Below are 12 crystals that contain indium with their density and mean nearest-neighbour distance. The values come from PBE calculations run in the unnamed code. The mean atomic mass is given for reference. It is derived from the formula, not computed.

```
crystal               density (g/cm³)  mean nearest-neighbour distance (Å)  mean atomic mass (u)
InAu3O2 (Pmma)                   10.1                                2.115                 123.0
AlInP2 (Ima2)                     3.6                                2.431                  50.9
GaInB2Sb4 (Cm)                    5.7                                2.432                  86.7
AlInCu2Se4 (I-4)                  5.1                                2.465                  73.1
Sc3InO6 (R3)                      4.7                                2.082                  34.6
LiGaInCuO4 (P3m1)                 5.2                                1.890                  39.9
NaSrInHg (P4/nmm)                 5.9                                3.377                 106.5
InAg9AuBi (P3m1)                 10.7                                2.937                 124.3
InBi (CsCl type)                  9.0                                3.380                 161.9
InW (CsCl type)                  13.6                                2.873                 149.3
Sc2InN3 (P-3m1)                   5.7                                2.270                  41.1
In2Au (antifluorite)              9.5                                2.896                 142.2
```

The mean nearest-neighbour distance is largest for InBi, at 3.380 Å, and smallest for LiGaInCuO4, at 1.890 Å. In most pairs of crystals, the one with the higher mean atomic mass also has the larger mean nearest-neighbour distance. InAu3O2 and AlInCu2Se4 go against this. Although InAu3O2 has the higher mean atomic mass of the two (123.0 u and 73.1 u), its mean nearest-neighbour distance of 2.115 Å is smaller than the 2.465 Å of AlInCu2Se4. Likewise, InW has a higher mean atomic mass than NaSrInHg (149.3 u against 106.5 u), while its mean nearest-neighbour distance is smaller (2.873 Å against 3.377 Å). The mean atomic mass of InAu3O2 is 123.0 u, close to the 124.3 u of InAg9AuBi. The mean nearest-neighbour distance, however, is 2.115 Å for InAu3O2 and 2.937 Å for InAg9AuBi.